We calculated the net spin moment per atom and volume per atom of 14 crystals that contain manganese with PBE in VASP and give the results in the table.

```json
[
  {"crystal": "Mn3SnN (P-4m2)", "net moment per atom (μB)": 0.000, "volume per atom (Å³)": 12.2},
  {"crystal": "MgMn2Ga7Sn2 (C2/c)", "net moment per atom (μB)": 0.000, "volume per atom (Å³)": 18.3},
  {"crystal": "ZrMnGe (Pnma)", "net moment per atom (μB)": 0.000, "volume per atom (Å³)": 16.7},
  {"crystal": "MnFeB2 (Pmn2_1)", "net moment per atom (μB)": 0.798, "volume per atom (Å³)": 8.2},
  {"crystal": "Sc3Mn3B (Fd-3m)", "net moment per atom (μB)": 0.458, "volume per atom (Å³)": 16.5},
  {"crystal": "VMn2As12 (C2/c)", "net moment per atom (μB)": 0.081, "volume per atom (Å³)": 18.1},
  {"crystal": "Sc4Mn4Si7 (Fmmm)", "net moment per atom (μB)": 0.119, "volume per atom (Å³)": 14.7},
  {"crystal": "Zr4Mn5Cr3 (P6_3/mmc)", "net moment per atom (μB)": 0.279, "volume per atom (Å³)": 14.7},
  {"crystal": "Na4MnNiCl8 (P2/m)", "net moment per atom (μB)": 0.500, "volume per atom (Å³)": 22.5},
  {"crystal": "Mg8Mn2Zn3C4 (Cmmm)", "net moment per atom (μB)": 0.247, "volume per atom (Å³)": 14.2},
  {"crystal": "CsMn2Bi2 (I4/mmm)", "net moment per atom (μB)": 1.669, "volume per atom (Å³)": 33.8},
  {"crystal": "Na3MnP2 (Ibam)", "net moment per atom (μB)": 0.000, "volume per atom (Å³)": 21.7},
  {"crystal": "MnCuO2 (P4/mmm)", "net moment per atom (μB)": 0.000, "volume per atom (Å³)": 10.5},
  {"crystal": "Mn4Sn2P (I4/mcm)", "net moment per atom (μB)": 1.338, "volume per atom (Å³)": 15.3}
]
```

In this table the volume per atom and the net spin moment per atom show no clear relation.